# Calculated defect formation energy and maximum shift of a host atom of point defects in crystals that contain chlorine

The defect formation energy and maximum shift of a host atom given here for 15 point defects in crystals that contain chlorine come from SevenNet-l3i5 calculations in SevenNet.

```json
[
  {"crystal": "MgH4Cl2O2", "crystal structure": "C2/m", "defect": "O vacancy, cell of 35 atoms", "defect formation energy (eV)": 3.5, "max. shift of a host atom (Å)": 0.66},
  {"crystal": "YH2Cl", "crystal structure": "P6/mmm", "defect": "Y interstitial, cell of 33 atoms", "defect formation energy (eV)": -0.4, "max. shift of a host atom (Å)": 0.53},
  {"crystal": "Na2Ti3Cl8", "crystal structure": "R3m", "defect": "Na vacancy (site 1 of 2), cell of 25 atoms", "defect formation energy (eV)": 1.0, "max. shift of a host atom (Å)": 0.06},
  {"crystal": "Li5BrCl4", "crystal structure": "Immm", "defect": "Li vacancy (site 3 of 3), cell of 29 atoms", "defect formation energy (eV)": 3.7, "max. shift of a host atom (Å)": 0.22},
  {"crystal": "Li4BrCl3", "crystal structure": "R-3m", "defect": "Cl-on-Br antisite, cell of 32 atoms", "defect formation energy (eV)": -0.5, "max. shift of a host atom (Å)": 0.08},
  {"crystal": "Cs2ClF", "crystal structure": "R-3m", "defect": "Cs vacancy, −1.2% biaxial strain in the (0001) plane, cell of 27 atoms", "defect formation energy (eV)": 3.3, "max. shift of a host atom (Å)": 0.27},
  {"crystal": "PbClF", "crystal structure": "P4/nmm", "defect": "H interstitial, cell of 25 atoms", "defect formation energy (eV)": 1.3, "max. shift of a host atom (Å)": 0.50},
  {"crystal": "LaBi2ClO4", "crystal structure": "P4/mmm", "defect": "Cl interstitial, cell of 33 atoms", "defect formation energy (eV)": 1.6, "max. shift of a host atom (Å)": 0.14},
  {"crystal": "KNaCl2", "crystal structure": "R-3m", "defect": "K vacancy, cell of 27 atoms", "defect formation energy (eV)": 3.8, "max. shift of a host atom (Å)": 0.13},
  {"crystal": "TlCl", "crystal structure": "rock salt", "defect": "Cl interstitial, cell of 33 atoms", "defect formation energy (eV)": -0.2, "max. shift of a host atom (Å)": 0.59},
  {"crystal": "CaClF", "crystal structure": "–", "defect": "Ca vacancy (next to 6 Cl), sheet, cell of 35 atoms", "defect formation energy (eV)": 7.7, "max. shift of a host atom (Å)": 0.15},
  {"crystal": "BaClF", "crystal structure": "P4/nmm", "defect": "Cl vacancy, cell of 23 atoms", "defect formation energy (eV)": 3.3, "max. shift of a host atom (Å)": 0.06},
  {"crystal": "CsK3Cl4", "crystal structure": "Pm-3m", "defect": "Cl vacancy (next to 6 K), cell of 31 atoms", "defect formation energy (eV)": 2.7, "max. shift of a host atom (Å)": 0.17},
  {"crystal": "Na3I2Cl", "crystal structure": "P-3m1", "defect": "Na vacancy (next to 3 Cl and 3 I), cell of 23 atoms", "defect formation energy (eV)": 2.5, "max. shift of a host atom (Å)": 0.21},
  {"crystal": "Li6BrCl5", "crystal structure": "P2/m", "defect": "Li vacancy (site 4 of 4), cell of 23 atoms", "defect formation energy (eV)": 3.9, "max. shift of a host atom (Å)": 0.19}
]
```

No clear link between defect formation energy and maximum shift of a host atom appears here.